# Crystals of space group P-42m: bulk modulus and lattice parameter c

The following table gives bulk modulus and lattice parameter c for 10 crystals of space group P-42m, as calculated by VASP 6.6.1 at the PBEsol level.

| crystal | bulk modulus (GPa) | c (Å) |
|---|---|---|
| ScAl2InN4 | 168.1 | 4.7469 |
| LiNbAg2S4 | 21.1 | 6.0967 |
| ScGa2InN4 | 160.2 | 4.7980 |
| Al2HgTe4 | 33.6 | 6.2772 |
| Ga4Sb2AsP | 61.6 | 5.8435 |
| Al4SbAsN2 | 100.9 | 5.8314 |
| Ga4SbAs2P | 66.5 | 5.7148 |
| Al4Bi2SbAs | 51.6 | 6.1448 |
| AlGaIn2As4 | 62.8 | 5.8932 |
| Zn2CdHgTe4 | 45.9 | 6.3272 |

In most cases, the higher the bulk modulus, the smaller the lattice parameter c. The tendency does not hold for Zn2CdHgTe4 compared with LiNbAg2S4. Although Zn2CdHgTe4 has the higher bulk modulus (45.9 GPa, against 21.1 GPa for LiNbAg2S4), its lattice parameter c of 6.3272 Å is larger than the 6.0967 Å of LiNbAg2S4. The highest bulk modulus in the table is that of ScAl2InN4 (168.1 GPa), the lowest that of LiNbAg2S4 (21.1 GPa).